We calculated the minimum direct gaps of 18 crystals of four elements with GLLB-SC as implemented in GPAW 26.7.0, and the table that follows reports the values obtained. The structures used here were not relaxed in the present calculations but had previously been relaxed with rev-vdW-DF2. The mean atomic mass listed for each crystal follows from its formula alone and does not come from the calculations.

| crystal | structure | minimum direct gap (eV) | mean atomic mass (u) |
|---|---|---|---|
| Ge2BiSb3Te8 | Pm | 0.47 | 124.3 |
| Ge3SnSe2S2 | Imm2 | 0.63 | 69.8 |
| TiSn2SeS5 | P3m1 | 0.72 | 58.3 |
| PtSnSe2S2 | P2/m | 0.72 | 89.3 |
| Ge2SbAsS5 | P3m1 | 0.84 | 55.8 |
| Mo2TeSeS2 | P3m1 | 0.91 | 77.1 |
| GaB5P3N3 | P-6m2 | 1.02 | 21.6 |
| PtSnSe3S | C2/m | 1.04 | 97.1 |
| WMoTe2Se2 | P-6m2 | 1.04 | 115.5 |
| AlInTeSe | P3m1 | 1.14 | 87.1 |
| GeBi3SbS7 | P3m1 | 1.17 | 87.1 |
| ZnGeSeS | P-6m2 | 1.28 | 62.3 |
| Zr3Hf2Se3S7 | P3m1 | 1.83 | 72.8 |
| HgPI2N | Amm2 | 1.98 | 99.9 |
| SrPbPI | R3m | 2.66 | 113.2 |
| GaInBr2Cl2 | C2/m | 2.98 | 69.2 |
| SiSnS2F2 | Pmn2_1 | 3.11 | 41.5 |
| CaSnI2F2 | P4mm | 3.77 | 75.1 |

Of all the crystals listed, CaSnI2F2 shows the largest minimum direct gap (3.77 eV) and Ge2BiSb3Te8 the smallest (0.47 eV). Sorting the crystals by minimum direct gap does not bring their mean atomic mass into any recognizable order. Although the minimum direct gap is almost identical for GaB5P3N3 (1.02 eV) and PtSnSe3S (1.04 eV), their mean atomic mass differs markedly, at 21.6 u against 97.1 u. Averaged over the 3 crystals that contain iodine, the minimum direct gap comes to 2.80 eV, compared with 1.26 eV for the others.